## Crystals that contain sulfur: density and mean nearest-neighbour distance

This table holds density and mean nearest-neighbour distance of 9 crystals that contain sulfur. None of it is measured. I calculated everything with PET-OMAD-S in UPET 0.3.1. The mean atomic mass column comes straight from the formula.

| crystal | mean atomic mass (u) | density (g/cm³) | mean nearest-neighbour distance (Å) |
|---|---|---|---|
| TiSiS4 (Cmmm) | 34 | 3.170 | 2.290 |
| TaVS5 (P2/m) | 56 | 4.630 | 2.293 |
| ZnS (P6_222) | 49 | 4.667 | 2.355 |
| ZnCd3S4 (P3m1) | 66 | 4.723 | 2.446 |
| Ti2SeS (Imm2) | 52 | 5.572 | 2.494 |
| Cd3TeS2 (Cmc2_1) | 88 | 5.317 | 2.575 |
| InS (rock salt) | 73 | 5.552 | 2.801 |
| La2PbS4 (I-42d) | 88 | 6.172 | 2.914 |
| Pb3Se2S (Immm) | 135 | 8.161 | 2.988 |

Of all entries, Pb3Se2S has the largest mean nearest-neighbour distance (2.988 Å) and TiSiS4 the smallest (2.290 Å). A higher density tends to go with a larger mean nearest-neighbour distance, though not in every case. Compare Ti2SeS and Cd3TeS2. The density of Ti2SeS is higher (5.572 g/cm³ against 5.317 g/cm³), but its mean nearest-neighbour distance, 2.494 Å, is smaller than that of Cd3TeS2, 2.575 Å.